**Notes on mean nearest-neighbour distance and surface energy of films with (11-20) faces**

I ran MACE-MPA-0 calculations in MACE for 9 films with (11-20) faces and collected their mean nearest-neighbour distance and surface energy in the table below.

```
crystal        crystal structure    film  mean nearest-neighbour distance (Å)  surface energy (J/m²)
LaLuO3(11-20)               P3m1   5.6 Å                                 2.18                  1.117
Si2GeC(11-20)                R3m   6.9 Å                                 2.01                  0.733
TaVN2(11-20)               P-6m2   5.7 Å                                 1.98                  1.863
Re(11-20)                    hcp   6.9 Å                                 2.52                  3.239
AlBiO3(11-20)                R3c   5.4 Å                                 1.89                  0.467
CaCN2(11-20)                R-3m   9.3 Å                                 1.53                  0.742
FeCo(11-20)              WC type   7.5 Å                                 2.44                  2.340
AlInO3(11-20)                R3m  11.4 Å                                 1.91                  1.103
VWCN(11-20)                  R3m   7.5 Å                                 1.99                  2.018
```

Of all entries, Re(11-20) comes out with the largest mean nearest-neighbour distance (2.52 Å). The smallest mean nearest-neighbour distance is that of CaCN2(11-20), at 1.53 Å. As a rule in this table, a larger mean nearest-neighbour distance goes together with a higher surface energy.

I note LaLuO3(11-20) against VWCN(11-20) as an exception: the mean nearest-neighbour distance is 2.18 Å vs. 1.99 Å, so the mean nearest-neighbour distance of LaLuO3(11-20) is larger, while its surface energy, 1.117 J/m², is lower than the 2.018 J/m² I get for VWCN(11-20). The mean nearest-neighbour distance is almost equal for Si2GeC(11-20) and VWCN(11-20), 2.01 Å against 1.99 Å, yet the surface energy differs clearly, 0.733 J/m² against 2.018 J/m².